Computed density and volume per atom of crystals that contain antimony

SIESTA calculations at the LDA level provide the density and volume per atom listed here for 7 crystals that contain antimony. No calculation is involved in the mean atomic mass, which is taken from the formula.

```
crystal             mean atomic mass (u)  density (g/cm³)  volume per atom (Å³)
BiSbTe2 (P3m1)                    146.48             7.42                  32.8
Bi5SbSe6 (P3m1)                   136.71             8.00                  28.4
In4SbAs3 (Pmm2)                   100.73             5.71                  29.3
In3SbAsP (Pm)                      95.35             5.52                  28.7
GaInSbAs (R3m)                     95.31             5.61                  28.2
Zn3Sb (Cu3Au type)                 79.47             7.79                  16.9
Ti4Al2BiSb (Pmmm)                  72.02             6.84                  17.5
```

In most cases, the crystals whose mean atomic mass is higher also have a larger volume per atom. Bi5SbSe6 and In4SbAs3 go against this tendency. The mean atomic mass of Bi5SbSe6 is higher (136.71 u against 100.73 u), but its volume per atom is smaller (28.4 Å³ against 29.3 Å³). Volume per atom ranges from 16.9 Å³ for Zn3Sb to 32.8 Å³ for BiSbTe2. Typically, LDA slightly underestimates volumes and therefore slightly overestimates densities.